The minimum direct gaps of 10 crystals that contain cadmium are listed below. They were computed with GPAW 26.7.0, using HSE06@PBE. The geometry of each crystal was relaxed beforehand, using PBE. The column with the mean atomic mass is not a computed result. It is derived from the formula.

```
crystal             mean atomic mass (u)  minimum direct gap (eV)
ZnCdF4 (I4_1/amd)                   42.3                    5.001
CdSnO3 (R-3)                        55.8                    2.521
Ca2CdHgS4 (P3m1)                    65.2                    1.714
ZnCd3S4 (P3m1)                      66.4                    2.094
ZrCdSeC (P3m1)                      73.7                    1.694
ZnCd5Se6 (R3)                       91.8                    1.404
Cd3HgSe2S2 (Pm)                     95.0                    1.058
Zn2Cd5HgSe8 (P3m1)                  95.3                    0.918
Cd4TeSe2S (Cm)                      95.9                    1.102
MgZn5Cd2Te8 (P3m1)                  99.8                    1.626
```

The minimum direct gap of ZnCdF4 is 5.001 eV, the largest in the table. The minimum direct gap of Zn2Cd5HgSe8 is 0.918 eV, the smallest. The table shows an inverse link. A higher mean atomic mass mostly comes with a smaller minimum direct gap. MgZn5Cd2Te8 and Cd3HgSe2S2 go against this tendency. The mean atomic mass of MgZn5Cd2Te8 is higher, 99.8 u against 95.0 u. Yet its minimum direct gap is larger, 1.626 eV against 1.058 eV. The 5 crystals that contain selenium have a mean minimum direct gap of 1.235 eV. For the others, the mean is 2.591 eV. These results say nothing about whether each crystal can be made. Some have so far only been described on paper.